# Crystals of space group R-3m that contain nitrogen: Drude plasma energy and elastic constant C11

This entry collects Drude plasma energy and elastic constant C11 of 9 crystals of space group R-3m that contain nitrogen. We calculated everything with PBEsol, using the unnamed plane-wave code.

| crystal | Drude plasma energy (eV) | C11 (GPa) |
|---|---|---|
| ScTiN2 | 5.8 | 505 |
| ScHfN2 | 6.8 | 491 |
| ScZrN2 | 6.6 | 471 |
| YHfN2 | 6.4 | 434 |
| LaHfN2 | 5.4 | 343 |
| LaZrN2 | 5.5 | 334 |
| Sc3N2 | 3.1 | 293 |
| Nb2AlN | 3.4 | 230 |
| Zn2InN | 5.2 | 165 |

There is a general tendency for a higher Drude plasma energy to come with a higher elastic constant C11. Not every pair follows it. For ScZrN2 the Drude plasma energy is 6.6 eV and for ScTiN2 it is 5.8 eV, but the elastic constant C11 of ScZrN2 (471 GPa) is lower than that of ScTiN2 (505 GPa). Among the crystals, 3 contain hafnium. Their mean Drude plasma energy is 6.2 eV, against 4.9 eV for the remaining ones.